Using LDA in SIESTA, we calculate the mean nearest-neighbour distance and band gap for each of 6 crystals that contain cadmium. The table shows the values.

| crystal | structure | mean nearest-neighbour distance (Å) | band gap (eV) |
|---|---|---|---|
| CdHg4S5 | I-4m2 | 2.52 | 0.000 |
| ZnCdTeSe | P3m1 | 2.57 | 0.000 |
| ScCd4 | I4/m | 2.90 | 0.000 |
| AlInCdO4 | Imma | 1.99 | 1.553 |
| CdZnS2 | Cm | 2.36 | 1.567 |
| Mg2CdO3 | C2/m | 2.12 | 2.087 |

Sorting the rows by band gap shows that the mean nearest-neighbour distance mostly drops along the way, so a larger band gap tends to mean a smaller mean nearest-neighbour distance. CdZnS2 and AlInCdO4 go against this tendency: CdZnS2 has the larger band gap (1.567 eV against 1.553 eV), yet its mean nearest-neighbour distance is larger, 2.36 Å against 1.99 Å. The mean nearest-neighbour distance is largest for ScCd4, at 2.90 Å, and smallest for AlInCdO4, at 1.99 Å. LDA usually gives band gaps smaller than those measured.